### Crystals that contain niobium and their density and volume per atom

For 14 crystals that contain niobium we ran PET-OMat-S calculations in UPET. The table shows the resulting density and volume per atom. Unlike the other columns, the mean atomic mass is taken from the formula and not from the calculations. Calculations of this kind do not tell us whether all of these crystals can actually be made. Some of them exist only on paper.

| crystal | density (g/cm³) | mean atomic mass (u) | volume per atom (Å³) |
|---|---|---|---|
| Li2NbVO6 (R3) | 4.0 | 25 | 10.429 |
| Nb2B2SO7 (Cm) | 4.6 | 29 | 10.493 |
| Ta2Nb2CrN5 (P-6m2) | 10.5 | 67 | 10.578 |
| TiTa3NbC5 (Imm2) | 11.1 | 74 | 11.088 |
| Hf2TaNbCN3 (P4mm) | 12.4 | 86 | 11.478 |
| Hf3NbN4 (Pm-3m) | 12.4 | 86 | 11.481 |
| Nb2Al3Cu (P6_3/mmc) | 6.0 | 55 | 15.309 |
| Ta3NbP4 (Pmmm) | 9.7 | 95 | 16.324 |
| NbWMo (Fmm2) | 12.4 | 124 | 16.662 |
| TaNb2W4 (Fmm2) | 15.4 | 157 | 16.977 |
| NbMoAs2 (P-6m2) | 8.3 | 85 | 17.037 |
| Nb8Ni2SiSb (P422) | 8.2 | 84 | 17.125 |
| Nb15In (Pm-3m) | 8.4 | 94 | 18.544 |
| Nb3Pb (Pm-3n) | 10.3 | 121 | 19.506 |

On the whole, a larger volume per atom goes with a higher mean atomic mass in this table. Expect some exceptions. Compare Nb8Ni2SiSb with Ta3NbP4: Nb8Ni2SiSb has a larger volume per atom (17.125 Å³ versus 16.324 Å³), and still its mean atomic mass of 84 u is lower than the 95 u of Ta3NbP4.